Each of the 16 point defects in crystals that contain antimony below appears with its change in volume per atom and distance to the site's neighbours. The values come from calculations with r2SCAN in VASP.

```
crystal       crystal structure                      defect  change in volume (%)  mean distance to neighbours (Å)
Cu3SbS4                   I-42m  Ge-doped, cell of 32 atoms                -1.989                            2.266
Al4In4Sb3As5                 Cm                    12.5% Si                 0.102                            2.504
AlIn3SbAsP2                  Pm                    16.7% Zn                -3.709                            2.512
Al3Ga3SbAs5                P3m1                    16.7% Si                -0.004                            2.514
LiZnSb             half-Heusler  Si-doped, cell of 24 atoms                -3.055                            2.563
Sc2Ni2BiSb                  R3m                    14.3% Se                -0.736                            2.606
In3Sb2P                    P3m1                      25% Ge                -3.372                            2.672
Al3In2Sb2As3                R3m  Sn-doped, cell of 30 atoms                -0.267                            2.702
In3SbAsP                     Cm                     16.7% S                -0.599                            2.704
Ga2SbAs                    P3m1  Te-doped, cell of 36 atoms                 0.626                            2.724
AlGa4InSb6                 P3m1  Ge-doped, cell of 36 atoms                 0.974                            2.724
AlGaIn2Sb4                   Cm  Ge-doped, cell of 32 atoms                 0.919                            2.736
CdSb                       Pbca                    6.25% Al                 0.182                            2.838
In8Sb3As2P3                  Pm                    6.25% Pb                 1.238                            2.842
Ga4B2Sb3As3                P3m1                      25% Sn                 4.553                            2.941
Nb3Sb                     Pm-3n  Zr-doped, cell of 32 atoms                 0.757                            3.094
```

Of all entries, Ga4B2Sb3As3 with 25% Sn shows the largest change in volume per atom (4.553 %), while AlIn3SbAsP2 with 16.7% Zn shows the smallest (-3.709 %). On the whole, the distance to the site's neighbours grows with the change in volume per atom: where the change in volume per atom is larger, the distance to the site's neighbours is mostly larger too. Compare Al4In4Sb3As5 with 12.5% Si with In3Sb2P with 25% Ge: the change in volume per atom of Al4In4Sb3As5 with 12.5% Si, 0.102 %, exceeds that of In3Sb2P with 25% Ge, -3.372 %, yet the distance to the site's neighbours of Al4In4Sb3As5 with 12.5% Si, 2.504 Å, is smaller than the 2.672 Å of In3Sb2P with 25% Ge.